A table of sulfur vacancies in crystals that contain sulfur with their defect formation energy and gap between filled and empty levels

Here are 12 sulfur vacancies in crystals that contain sulfur. For each one the table gives the defect formation energy and gap between filled and empty levels. These are calculated values, from r2SCAN+D3(BJ) runs in VASP 6.6.1.

```
crystal,crystal structure,defect,defect formation energy (eV),gap between filled and empty levels (eV)
HfSn3S8,Cm,"S vacancy (site 8 of 8), cell of 23 atoms",2.08,0.00
Mo4Te3S5,P3m1,"S vacancy (site 4 of 5), cell of 35 atoms",3.66,0.00
W4TeS7,P3m1,"S vacancy (site 3 of 7), cell of 35 atoms",3.66,0.00
Mo4Te3Se4S,P3m1,"S vacancy, cell of 47 atoms",3.71,0.00
Mo2TeSe2S,P3m1,"S vacancy, cell of 23 atoms",3.67,0.00
GeSnSe3S,P3m1,"S vacancy, cell of 23 atoms",1.98,0.03
MoSeS,P-6m2,"S vacancy, cell of 23 atoms",3.59,0.10
WMo3Se4S4,P3m1,"S vacancy (site 2 of 4), cell of 35 atoms",3.47,0.13
WMo3Se2S6,Pmm2,"S vacancy (next to 1 Mo and 2 W), cell of 23 atoms",3.63,0.34
WMoS4,Pmma,"S vacancy (next to 1 Mo and 2 W), cell of 23 atoms",3.50,0.43
W2Mo2Se3S5,P3m1,"S vacancy (site 5 of 5), cell of 35 atoms",3.68,0.54
Mo2SBr2,Cmcm,"S vacancy (4-fold site), cell of 29 atoms",3.38,1.33
```

4 crystals in the table contain tellurium. Their mean gap between filled and empty levels is 0.00 eV. The rest average 0.36 eV. Sorting by gap between filled and empty levels does not sort by defect formation energy. In this set they seem unrelated. We treat neutral defects only. Their energies refer to exchange of atoms with the pure elements.